Values of band gaps for a set of crystals of space group P4/nmm

Here are 13 crystals of space group P4/nmm with their band gaps, calculated with PBEsol+D3(BJ) using GPAW 26.7.0. The crystal structures were relaxed with PBE+D3(BJ) before these calculations. The average atomic mass column needs no calculation beyond the formula itself.

| crystal | mean atomic mass (u) | band gap (eV) |
|---|---|---|
| LiHO | 8.0 | 4.26 |
| CaHBr | 40.3 | 3.80 |
| BaSnF4 | 55.3 | 3.43 |
| BiClO | 86.8 | 2.50 |
| ZnSnO2 | 54.0 | 1.21 |
| CdSnO2 | 65.8 | 0.93 |
| CaBiS2F | 66.4 | 0.69 |
| Bi2Te | 181.9 | 0.00 |
| CuSe | 71.3 | 0.00 |
| SnO | 67.4 | 0.00 |
| Sb2Te | 123.7 | 0.00 |
| CuSnO2 | 53.6 | 0.00 |
| Sb2Se | 107.5 | 0.00 |

On the whole, the band gap falls as the mean atomic mass rises in this table. BiClO and CuSnO2 go the other way. The mean atomic mass is 86.8 u for BiClO and 53.6 u for CuSnO2, so higher for BiClO, but the band gap of BiClO is larger, 2.50 eV against 0.00 eV.